Below are density and minimum optical phonon frequency of 7 crystals that contain arsenic, calculated with PET-MAD-S 1.6 using UPET 0.3.1.

```
crystal,density (g/cm³),min. optical phonon at Γ (cm⁻¹)
Lu4As3P (Pm-3m),8.9,84
AlGa2SbAs2 (I-4m2),4.9,69
Al2Ga2InAs5 (Imm2),4.7,53
In5As3P2 (Imm2),5.2,45
BaSn2AsP (P4mm),4.6,23
NaAs3 (R-3m),3.0,-61
KAsTe2 (P4/mbm),4.5,-129
```

Lu4As3P has the highest density (8.9 g/cm³), NaAs3 the lowest (3.0 g/cm³). Where the minimum optical phonon frequency is higher, the density is mostly higher as well. One exception is AlGa2SbAs2. Its minimum optical phonon frequency is higher than that of In5As3P2 (69 cm⁻¹ vs 45 cm⁻¹), but its density is lower (4.9 g/cm³ vs 5.2 g/cm³). Any negative phonon frequency in the table is really an imaginary frequency, so this form of the structure is not stable.